Here we have 12 crystals that contain carbon, and the table gives their volume per atom and formation energy as we calculate them with PBE in CP2K 2026.2. We don't compute the mean atomic mass. It follows directly from the chemical formula.

\begin{tabular}{lrrr}
\hline
crystal & mean atomic mass (u) & volume per atom (Å³) & formation energy (eV/atom) \\
\hline
TiCO4 (Cmmm) & 20.6 & 8.6 & -0.91 \\
Sc2PC2 (I4/mmm) & 29.0 & 12.8 & -0.48 \\
ZrVC2 (P4/mmm) & 41.5 & 11.2 & -0.50 \\
Si5Ge5SnC (Cm) & 52.9 & 21.0 & 0.16 \\
PbCO3 (Pnma) & 53.4 & 14.2 & -1.38 \\
Si2Sn3C3 (Amm2) & 56.0 & 18.8 & 0.92 \\
Ga4C (Pm-3m) & 58.2 & 16.9 & 0.66 \\
TaNb2C3 (Immm) & 67.1 & 11.3 & -0.64 \\
Ta3VMoC5 (R3m) & 75.0 & 10.6 & -0.51 \\
Sn2PbC3 (P3m1) & 80.1 & 17.7 & 1.08 \\
HfGeSnC (R3m) & 95.5 & 20.2 & 0.48 \\
TaCrWC (P3m1) & 107.2 & 13.1 & 0.02 \\
\hline
\end{tabular}

If we compare any two crystals, the one with the larger volume per atom most often has the higher formation energy as well. PbCO3 breaks this: its volume per atom is 14.2 Å³ against 11.2 Å³ for ZrVC2, so it has the larger volume per atom, yet its formation energy of −1.38 eV/atom is lower than the −0.50 eV/atom of ZrVC2.